## Computed maximum zone-centre phonon frequency without LO shift and mean nearest-neighbour distance of crystals of two elements

This table collects calculated values of maximum zone-centre phonon frequency without LO shift and mean nearest-neighbour distance for 17 crystals of two elements. The calculations used r2SCAN as implemented in GPAW.

```
crystal     structure  max. phonon at Γ, no LO shift (cm⁻¹)  mean nearest-neighbour distance (Å)
SiC       zinc blende                                   795                                 1.89
Si7Ge           P-4m2                                   509                                 2.37
Si7Ge              Pm                                   506                                 2.36
WSi2           P6_222                                   420                                 2.57
LiZn            Fd-3m                                   406                                 2.65
TiAl3      Cu3Au type                                   362                                 2.80
Ir2Si        P6_3/mmc                                   358                                 2.51
WGe2           I4/mmm                                   274                                 2.67
RuSi2        fluorite                                   258                                 2.45
Ge3Pb           P-4m2                                   247                                 2.56
Cu3Ag      Cu3Au type                                   225                                 2.64
ZrZn3           Fm-3m                                   214                                 2.75
NaAg2     cubic Laves                                   214                                 2.96
ScNi        CsCl type                                   201                                 2.73
In2Si    antifluorite                                   172                                 2.90
Hf2Cu          I4/mmm                                   163                                 2.83
YRh         CsCl type                                   146                                 2.96
```

Where the maximum zone-centre phonon frequency without LO shift is higher, the mean nearest-neighbour distance is usually smaller. One exception is TiAl3. Its maximum zone-centre phonon frequency without LO shift of 362 cm⁻¹ exceeds the 225 cm⁻¹ of Cu3Ag, but its mean nearest-neighbour distance (2.80 Å) is larger than that of Cu3Ag (2.64 Å).